## Computed lattice parameter c and minimum optical phonon frequency of crystals of space group Pmm2

All values in the table below are results of calculations with SevenNet-l3i5+D3(BJ) in SevenNet. They give the lattice parameter c and minimum optical phonon frequency of 8 crystals of space group Pmm2.

| crystal | c (Å) | min. optical phonon at Γ (cm⁻¹) |
|---|---|---|
| Ba2SrTi3O9 | 4.0438 | -100.1 |
| ZrTiPb2O6 | 4.3235 | -48.1 |
| Mg2HfTiO6 | 4.5186 | 38.6 |
| ZnSn3O4 | 4.6552 | 66.8 |
| MgSn5O6 | 4.7350 | 48.8 |
| GaInAsP | 5.8071 | 77.3 |
| GaInSbP | 6.0657 | 73.1 |
| ZnCdTeSe | 6.1752 | 39.5 |

The lattice parameter c and the minimum optical phonon frequency tend to rise together across the table. A counterexample is provided by ZnCdTeSe and ZnSn3O4. The lattice parameter c is 6.1752 Å for ZnCdTeSe and 4.6552 Å for ZnSn3O4, so that of ZnCdTeSe is larger. The minimum optical phonon frequency is 39.5 cm⁻¹ for ZnCdTeSe and 66.8 cm⁻¹ for ZnSn3O4, so that of ZnCdTeSe is lower. Of the crystals listed, 3 contain titanium. Their mean minimum optical phonon frequency is -36.5 cm⁻¹, while that of the others is 61.1 cm⁻¹. The minimum optical phonon frequency ranges from -100.1 cm⁻¹ for Ba2SrTi3O9 to 77.3 cm⁻¹ for GaInAsP. In the table, negative frequencies denote imaginary modes. Their presence shows that the structure is not stable in the form considered.